Work function and density of states near the Fermi level across films with (010) faces that contain silicon

So what we're looking at is work function and density of states near the Fermi level for 7 films with (010) faces that contain silicon, all calculated with PW91 in SIESTA. One thing to keep in mind: the structures were relaxed beforehand with a different method, PBE.

```
crystal	crystal structure	film	work function (eV)	DOS within 0.2 eV of the Fermi level (states/eV per atom)
Ni2SiGe(010)	P2_1/m	6.8 Å	4.4	0.441
W3Si4Ge2(010)	C2/m	9.2 Å	4.3	0.564
WSiGe(010)	Cmcm	16.1 Å	4.3	0.453
TiNiSi(010)	Pnma	3.7 Å	4.2	0.863
TiSi(010)	Pnma	7.3 Å	3.7	0.694
Zr2SiGe(010)	P2_1/m	5.8 Å	3.5	0.411
ZrHfSi2(010)	P2_1/m	7.6 Å	3.3	0.468
```

For density of states near the Fermi level, the two ends are TiNiSi(010) at 0.863 states/eV per atom and Zr2SiGe(010) at 0.411 states/eV per atom. Knowing the work function of a crystal in this table doesn't really tell you much about its density of states near the Fermi level. Take the 4 crystals that contain germanium. Their mean density of states near the Fermi level is 0.467 states/eV per atom. For the remaining crystals it's 0.675 states/eV per atom.